Exercise: distance to the site's neighbours and density of states near the Fermi level for point defects in crystals that contain molybdenum

The distance to the site's neighbours and density of states near the Fermi level of 8 point defects in crystals that contain molybdenum were calculated with r2SCAN. The program was VASP. The results are in the table.

```
crystal	crystal structure	defect	mean distance to neighbours (Å)	DOS within 0.4 eV of the Fermi level (states/eV per atom)
TaW2MoN4	Amm2	8.33% C	2.20	0.4
MoP2	Cmc2_1	25% Ag	2.73	0.3
W2Mo3N5	P-6m2	6.67% P	2.38	0.5
W2MoC3	P-6m2	8.33% P	2.31	0.2
Ta2WMoSi8	Cmm2	16.7% Nb	2.65	0.2
NbAl10Mo	R-3	2.5% Zn	2.80	0.2
Al5Mo	P6_322	25% Mn	2.73	0.2
Ir3Mo	P6_3/mmc	25% Nb	2.75	0.5
```

Compare the distance to the site's neighbours with the density of states near the Fermi level. No clear pattern appears. The mean distance to the site's neighbours is 2.38 Å for the 4 crystals that contain tungsten. For the others it is 2.75 Å.

Compare Al5Mo with 25% Mn with Ir3Mo with 25% Nb. The distance to the site's neighbours is almost equal, 2.73 Å and 2.75 Å. But the density of states near the Fermi level is 0.2 states/eV per atom for Al5Mo with 25% Mn and 0.5 states/eV per atom for Ir3Mo with 25% Nb. The distance to the site's neighbours ranges from 2.20 Å for TaW2MoN4 with 8.33% C to 2.80 Å for NbAl10Mo with 2.5% Zn.